Crystals that contain oxygen: minimum direct gaps

Calculated here with PBE in Quantum ESPRESSO: minimum direct gaps of 15 crystals that contain oxygen, one row per crystal. The mean atomic mass follows from the formula alone and is not an output of the runs.

```
crystal                    minimum direct gap (eV)  mean atomic mass (u)
KLiO (half-Heusler)                          2.596                 20.68
Zr6TiGeO16 (C2)                              3.614                 38.49
CsClO3 (Pmn2_1)                              5.299                 43.27
Zr2HfGeO8 (P-4m2)                            1.021                 46.80
LiTaO3 (cubic perovskite)                    3.161                 47.18
ZrTiSn2O6 (Fm-3m)                            1.817                 47.25
KZr2BiO6 (Pmm2)                              3.348                 52.65
Lu2AlGaO6 (R3)                               3.826                 54.26
Ba3HfTi2O9 (P4mm)                            2.079                 55.35
Hf2Sn3O10 (R-3m)                             1.734                 58.21
SrHfO3 (Cmcm)                                4.099                 62.82
ZrTi2Pb3O9 (P4/mmm)                          1.688                 63.50
RbHf2AlS5O (Amm2)                            1.354                 64.57
BaSrHf2O6 (Imm2)                             4.003                 67.79
Cs2O (P6_3/mmc)                              1.281                 93.94
```

For this set, mean atomic mass shows no obvious dependence on minimum direct gap. Of all entries, CsClO3 comes out with the largest minimum direct gap (5.299 eV) and Zr2HfGeO8 with the smallest minimum direct gap (1.021 eV).